## Results for crystals of space group Immm: density and mean nearest-neighbour distance

The density and mean nearest-neighbour distance of 9 crystals of space group Immm are listed below. They were computed with UPET 0.3.1, using PET-OMAD-S. The column with the mean atomic mass is not a computed result. It is derived from the formula.

| crystal | density (g/cm³) | mean atomic mass (u) | mean nearest-neighbour distance (Å) |
|---|---|---|---|
| RbO | 3.9 | 50.7 | 2.146 |
| Ba3Se2S | 4.9 | 100.3 | 3.218 |
| Ba2CuO3 | 6.4 | 64.4 | 2.182 |
| HfTiGe2O8 | 6.6 | 41.6 | 1.925 |
| TiGe2 | 6.8 | 64.4 | 2.727 |
| Zr2HfN3 | 9.6 | 67.2 | 2.248 |
| Ta2Nb3C5 | 10.6 | 70.1 | 2.216 |
| Hf3BN2 | 13.1 | 95.7 | 2.291 |
| NbPt2 | 17.2 | 161.0 | 2.784 |

Of all crystals in the table, Ba3Se2S has the largest mean nearest-neighbour distance, at 3.218 Å. The smallest mean nearest-neighbour distance belongs to HfTiGe2O8, at 1.925 Å. Crystals with a larger mean nearest-neighbour distance mostly have a higher mean atomic mass as well. There are exceptions. The tendency fails for TiGe2 and Ta2Nb3C5. Of the two, TiGe2 has the larger mean nearest-neighbour distance, with 2.727 Å against 2.216 Å. But the mean atomic mass of TiGe2 is lower: 64.4 u against 70.1 u.